**Table of volume per atom, band gap and density for crystals that contain lanthanum**

The following entries cover 8 crystals that contain lanthanum. Their volume per atom, band gap and density are calculated values, obtained with LAK in VASP.

```
crystal	structure	volume per atom (Å³)	band gap (eV)	density (g/cm³)
LaRu2P2	I4/mmm	18.39	0.000	7.276
LaOF	P4/nmm	16.25	4.719	5.922
RbLaS2	R-3m	31.37	3.125	3.818
RbLaO2	R-3m	20.20	3.896	5.268
LaIr5	P6/mmm	18.40	0.000	16.544
LaIr3	R-3m	19.23	0.000	15.446
RbLaSe2	R-3m	35.08	2.751	4.524
LaGa2Ni	Cmmm	20.72	0.000	6.752
```

On the whole, the band gap is smaller where the density is higher. The tendency does not hold for LaOF and RbLaS2. With a density of 5.922 g/cm³, LaOF exceeds RbLaS2 (3.818 g/cm³), while its band gap of 4.719 eV is larger than the 3.125 eV of RbLaS2.